The minimum direct gap, density and lattice parameter a given here for 9 crystals of space group P3m1 that contain sulfur are calculated values (r2SCAN+D3(BJ), GPAW).

| crystal | minimum direct gap (eV) | density (g/cm³) | a (Å) |
|---|---|---|---|
| Mg3HgSe2S2 | 1.7 | 4.119 | 4.146 |
| Ga4SeS3 | 2.0 | 4.218 | 3.630 |
| LiAlS2 | 2.2 | 2.095 | 3.758 |
| Mg2SeS | 3.6 | 2.752 | 4.104 |
| Mo2TeS3 | 0.9 | 5.917 | 3.253 |
| TiSn2Se5S | 0.5 | 5.423 | 3.713 |
| WMoSe2S2 | 1.5 | 7.271 | 3.233 |
| W2TeSeS2 | 1.4 | 8.784 | 3.284 |
| W2TeSe2S | 0.9 | 9.105 | 3.316 |

With some exceptions, the crystals with a higher density are those with a smaller lattice parameter a. An exception is Mg3HgSe2S2: its density is higher than that of LiAlS2 (4.119 g/cm³ against 2.095 g/cm³), yet its lattice parameter a is larger (4.146 Å against 3.758 Å).

Synthesizability is not addressed by calculations of this type, and some of these crystals are hypothetical.